Worked example: lattice parameter a, formation energy and density of crystals of space group P4mm that contain oxygen

For this exercise, 12 crystals of space group P4mm that contain oxygen were calculated with rev-vdW-DF2 in VASP 6.6.1, and the table gives their lattice parameter a, formation energy and density. The mean atomic mass is not a result of the calculations. It follows directly from the chemical formula.

<table>
<tr><th>crystal</th><th>a (Å)</th><th>formation energy (eV/atom)</th><th>density (g/cm³)</th><th>mean atomic mass (u)</th></tr>
<tr><td>CdCu2PbO4</td><td>3.9024</td><td>-0.711</td><td>7.238</td><td>63.8</td></tr>
<tr><td>YAuO2</td><td>4.0706</td><td>-1.656</td><td>9.379</td><td>79.5</td></tr>
<tr><td>ZnCd2O3</td><td>4.0610</td><td>-0.956</td><td>7.243</td><td>56.4</td></tr>
<tr><td>Mg2CdSnO4</td><td>3.9176</td><td>-1.784</td><td>4.987</td><td>43.0</td></tr>
<tr><td>MgZn2CdO4</td><td>3.9251</td><td>-1.400</td><td>5.906</td><td>41.4</td></tr>
<tr><td>ZrSn2Pb3O9</td><td>4.1312</td><td>-1.943</td><td>8.522</td><td>72.9</td></tr>
<tr><td>CoRhSb2O6</td><td>3.8030</td><td>-1.001</td><td>7.055</td><td>50.1</td></tr>
<tr><td>MnPO3</td><td>3.3776</td><td>-1.009</td><td>3.829</td><td>26.8</td></tr>
<tr><td>CuPbO2</td><td>3.9061</td><td>-0.906</td><td>8.443</td><td>75.7</td></tr>
<tr><td>CdSnBr2O2</td><td>3.7481</td><td>-1.085</td><td>5.986</td><td>70.5</td></tr>
<tr><td>FeSbO3</td><td>3.6535</td><td>-1.336</td><td>5.869</td><td>45.1</td></tr>
<tr><td>CoRuSb2O6</td><td>3.7473</td><td>-1.025</td><td>6.453</td><td>50.0</td></tr>
</table>

In this set, no crystal has a lattice parameter a above that of ZrSn2Pb3O9 (4.1312 Å), and none has one below that of MnPO3 (3.3776 Å). Crystals with a higher density mostly have a larger lattice parameter a as well. Check CoRuSb2O6 and Mg2CdSnO4 for yourself. CoRuSb2O6 has the higher density (6.453 g/cm³, against 4.987 g/cm³ for Mg2CdSnO4), yet its lattice parameter a (3.7473 Å) is smaller than that of Mg2CdSnO4 (3.9176 Å). It is worth remembering that calculations like these do not show which of the crystals can be made. Some exist only on paper.